The entries in the table are the maximum atomic spin moment and maximum gap near the Fermi level of 9 point defects in crystals that contain oxygen, computed with HSE06 in VASP. These calculations start from structures relaxed with PBEsol, not with the method used for the properties themselves.

| crystal | crystal structure | defect | max. spin moment of an atom (μB) | max. gap near the Fermi level (eV) |
|---|---|---|---|---|
| K2V2MnO7 | P-42_1m | V vacancy, cell of 23 atoms | 4.13 | 1.57 |
| MgCr2O4 | I4_1/amd | Pt-doped, cell of 28 atoms | 2.89 | 1.30 |
| CaVO2 | C2/m | Ti-doped, cell of 32 atoms | 2.53 | 1.46 |
| NiAs2O4 | P4_2/mbc | As vacancy, cell of 27 atoms | 1.73 | 1.11 |
| HfTi2VO8 | Pm | W-doped, cell of 24 atoms | 1.39 | 2.15 |
| SiO2 | P4_12_12 | H interstitial, cell of 25 atoms | 0.39 | 5.38 |
| Mg6ZnCdO8 | P4/mmm | As-doped, cell of 32 atoms | 0.37 | 1.55 |
| NaSbO3 | R-3 | Na vacancy, cell of 39 atoms | 0.15 | 4.05 |
| HfO2 | P4_2/nmc | La-doped, cell of 24 atoms | 0.10 | 5.79 |

If the crystals are compared in pairs, the one with the larger maximum gap near the Fermi level mostly has the smaller maximum atomic spin moment. An exception is found in the V vacancy in K2V2MnO7 and the As vacancy in NiAs2O4, where the crystal with the larger maximum gap near the Fermi level, the V vacancy in K2V2MnO7 (1.57 eV against 1.11 eV), has the larger maximum atomic spin moment, 4.13 μB against 1.73 μB.